**Values of volume per atom, minimum direct gap and density across crystals of space group Cm that contain selenium**

Using VASP 6.6.1 at the rVV10 level, we calculated the volume per atom, minimum direct gap and density of 6 crystals of space group Cm that contain selenium. The table summarizes the results. The mean atomic mass requires no calculation, as the formula determines it.

<table>
<tr><th>crystal</th><th>volume per atom (Å³)</th><th>minimum direct gap (eV)</th><th>mean atomic mass (u)</th><th>density (g/cm³)</th></tr>
<tr><td>GaInSe2</td><td>26.55</td><td>0.9</td><td>85.62</td><td>5.355</td></tr>
<tr><td>Ge7SnSe8</td><td>25.57</td><td>0.9</td><td>78.68</td><td>5.110</td></tr>
<tr><td>SnSeS</td><td>25.38</td><td>0.7</td><td>76.58</td><td>5.010</td></tr>
<tr><td>ZrSeS</td><td>24.69</td><td>0.7</td><td>67.42</td><td>4.534</td></tr>
<tr><td>HfSeS</td><td>24.34</td><td>0.9</td><td>96.51</td><td>6.584</td></tr>
<tr><td>Hf2SeS3</td><td>23.53</td><td>0.9</td><td>88.69</td><td>6.258</td></tr>
</table>

Among these crystals, the density of HfSeS is highest, at 6.584 g/cm³. That of ZrSeS is lowest, at 4.534 g/cm³. Ranked by density, the crystals fall in the same sequence as ranked by mean atomic mass.